Using CP2K 2026.2 with optB88-vdW, we calculated the densities of states near the Fermi level of 13 crystals of four elements. Here are the numbers. We took structures that had already been relaxed with r2SCAN. Unlike the other columns, the mean atomic mass is simply worked out from the formula.

| crystal | DOS within 0.2 eV of the Fermi level (states/eV per atom) | mean atomic mass (u) |
|---|---|---|
| Nb2Mo2CN3 (P3m1) | 0.27 | 54.0 |
| TaW3C2N2 (Cm) | 0.23 | 98.1 |
| NbWSi2Ge2 (C2/m) | 0.26 | 79.7 |
| Ti2TaWSi4 (Pmm2) | 0.48 | 71.6 |
| Ti2WSi2Ge4 (C2) | 0.31 | 69.6 |
| TiTaCN (R3m) | 0.34 | 63.7 |
| LaFeAsO (P4/nmm) | 0.56 | 71.4 |
| Ti3W2MoSi3 (I4mm) | 0.83 | 76.8 |
| ZrTi2NbSi4 (Pmmm) | 0.56 | 49.0 |
| Ta2WCN2 (Pm) | 0.14 | 97.6 |
| La2AlBiO6 (P4/mmm) | 0.14 | 61.0 |
| TiTa2WSi4 (Pmm2) | 0.44 | 88.2 |
| ScAl2GaP4 (P4/mmm) | 0.29 | 36.6 |

The mean atomic mass does not follow the density of states near the Fermi level in any obvious way here. Among the 6 crystals that contain titanium, the mean density of states near the Fermi level comes to 0.49 states/eV per atom. The other crystals reach a mean of 0.27 states/eV per atom.